Calculated values (PBEsol, GPAW 26.7.0) of the maximum shift of a host atom, maximum gap near the Fermi level, defect formation energy and outward shift of the neighbours are tabulated for 11 point defects in crystals that contain arsenic.

```json
[
  {"crystal": "B12AsP", "crystal structure": "R3m", "defect": "As-on-P antisite, cell of 56 atoms", "max. shift of a host atom (Å)": 0.054, "max. gap near the Fermi level (eV)": 2.507, "defect formation energy (eV)": 0.865, "mean outward shift of neighbours (Å)": 0.1},
  {"crystal": "Al3As2P", "crystal structure": "P3m1", "defect": "As-on-P antisite, cell of 24 atoms", "max. shift of a host atom (Å)": 0.069, "max. gap near the Fermi level (eV)": 1.182, "defect formation energy (eV)": 0.262, "mean outward shift of neighbours (Å)": 0.1},
  {"crystal": "Al4AsP3", "crystal structure": "Cm", "defect": "As vacancy, cell of 31 atoms", "max. shift of a host atom (Å)": 0.450, "max. gap near the Fermi level (eV)": 0.994, "defect formation energy (eV)": 3.771, "mean outward shift of neighbours (Å)": -0.3},
  {"crystal": "Al5GaAs6", "crystal structure": "Pmm2", "defect": "Al vacancy (site 2 of 3), cell of 23 atoms", "max. shift of a host atom (Å)": 0.317, "max. gap near the Fermi level (eV)": 0.815, "defect formation energy (eV)": 3.841, "mean outward shift of neighbours (Å)": -0.2},
  {"crystal": "Al2AsP", "crystal structure": "R3m", "defect": "P-on-Al antisite (next to 1 As and 3 P), cell of 28 atoms", "max. shift of a host atom (Å)": 0.070, "max. gap near the Fermi level (eV)": 0.690, "defect formation energy (eV)": 2.788, "mean outward shift of neighbours (Å)": 0.0},
  {"crystal": "Ga2AsP", "crystal structure": "R3m", "defect": "P vacancy, cell of 27 atoms", "max. shift of a host atom (Å)": 0.723, "max. gap near the Fermi level (eV)": 0.657, "defect formation energy (eV)": 3.436, "mean outward shift of neighbours (Å)": -0.2},
  {"crystal": "GaAlAs2", "crystal structure": "Cm", "defect": "Al vacancy (site 2 of 3), cell of 23 atoms", "max. shift of a host atom (Å)": 0.204, "max. gap near the Fermi level (eV)": 0.585, "defect formation energy (eV)": 3.613, "mean outward shift of neighbours (Å)": -0.2},
  {"crystal": "AlInAs2", "crystal structure": "P-4m2", "defect": "Al vacancy, cell of 31 atoms", "max. shift of a host atom (Å)": 0.300, "max. gap near the Fermi level (eV)": 0.539, "defect formation energy (eV)": 3.860, "mean outward shift of neighbours (Å)": -0.3},
  {"crystal": "AlInAsP", "crystal structure": "Cc", "defect": "As vacancy, cell of 31 atoms", "max. shift of a host atom (Å)": 0.714, "max. gap near the Fermi level (eV)": 0.494, "defect formation energy (eV)": 3.076, "mean outward shift of neighbours (Å)": -0.2},
  {"crystal": "InAs", "crystal structure": "zinc blende", "defect": "As-on-In antisite, cell of 32 atoms", "max. shift of a host atom (Å)": 0.021, "max. gap near the Fermi level (eV)": 0.288, "defect formation energy (eV)": 2.078, "mean outward shift of neighbours (Å)": 0.0},
  {"crystal": "AlIn4As4P", "crystal structure": "Cm", "defect": "Al-on-In antisite (site 4 of 4), cell of 30 atoms", "max. shift of a host atom (Å)": 0.138, "max. gap near the Fermi level (eV)": 0.246, "defect formation energy (eV)": -0.447, "mean outward shift of neighbours (Å)": -0.1}
]
```

The maximum gap near the Fermi level does not follow the outward shift of the neighbours in any clear way here. Mean maximum gap near the Fermi level: 0.392 eV for the 4 crystals that contain indium, 1.061 eV for all others. Only neutral defects were considered, and atoms were taken as exchanged with the pure elements.